**Crystals that contain zirconium, calculated electron–phonon coupling constant and maximum zone-centre phonon frequency without LO shift**

The table lists the electron–phonon coupling constant and maximum zone-centre phonon frequency without LO shift of 12 crystals that contain zirconium, calculated with PBEsol in the unnamed plane-wave code.

```json
[
  {"crystal": "ZrHfTiN3 (Imm2)", "electron–phonon coupling λ": 0.8, "max. phonon at Γ, no LO shift (cm⁻¹)": 579.6},
  {"crystal": "Zr2Ni (I4/mcm)", "electron–phonon coupling λ": 0.7, "max. phonon at Γ, no LO shift (cm⁻¹)": 226.4},
  {"crystal": "ZrTiGe (P4/nmm)", "electron–phonon coupling λ": 0.5, "max. phonon at Γ, no LO shift (cm⁻¹)": 265.2},
  {"crystal": "ZrTaNbSi6 (P2)", "electron–phonon coupling λ": 0.2, "max. phonon at Γ, no LO shift (cm⁻¹)": 398.4},
  {"crystal": "ZrHf2TiN4 (I-4m2)", "electron–phonon coupling λ": 0.8, "max. phonon at Γ, no LO shift (cm⁻¹)": 561.4},
  {"crystal": "ZrTiN2 (P4/mmm)", "electron–phonon coupling λ": 0.9, "max. phonon at Γ, no LO shift (cm⁻¹)": 582.3},
  {"crystal": "ZrTiIrMo (F-43m)", "electron–phonon coupling λ": 0.7, "max. phonon at Γ, no LO shift (cm⁻¹)": 249.2},
  {"crystal": "Zr2TaGe6 (C222)", "electron–phonon coupling λ": 0.3, "max. phonon at Γ, no LO shift (cm⁻¹)": 257.9},
  {"crystal": "Zr3WSi2 (Fmm2)", "electron–phonon coupling λ": 0.4, "max. phonon at Γ, no LO shift (cm⁻¹)": 392.7},
  {"crystal": "ZrHfTiN3 (I4mm)", "electron–phonon coupling λ": 0.8, "max. phonon at Γ, no LO shift (cm⁻¹)": 626.3},
  {"crystal": "ZrAg (P4/nmm)", "electron–phonon coupling λ": 0.3, "max. phonon at Γ, no LO shift (cm⁻¹)": 213.4},
  {"crystal": "Zr2HfN3 (P-3m1)", "electron–phonon coupling λ": 0.7, "max. phonon at Γ, no LO shift (cm⁻¹)": 527.6}
]
```

Crystals with a larger electron–phonon coupling constant mostly have a higher maximum zone-centre phonon frequency without LO shift. Against this, Zr2Ni has a larger electron–phonon coupling constant than ZrTaNbSi6 (0.7 against 0.2) but a lower maximum zone-centre phonon frequency without LO shift (226.4 cm⁻¹ against 398.4 cm⁻¹). The maximum zone-centre phonon frequency without LO shift averages 575.4 cm⁻¹ among the 5 crystals that contain nitrogen and 286.2 cm⁻¹ among the others. Not all of these crystals need be makeable. Calculations of this kind do not decide that, and some exist only on paper.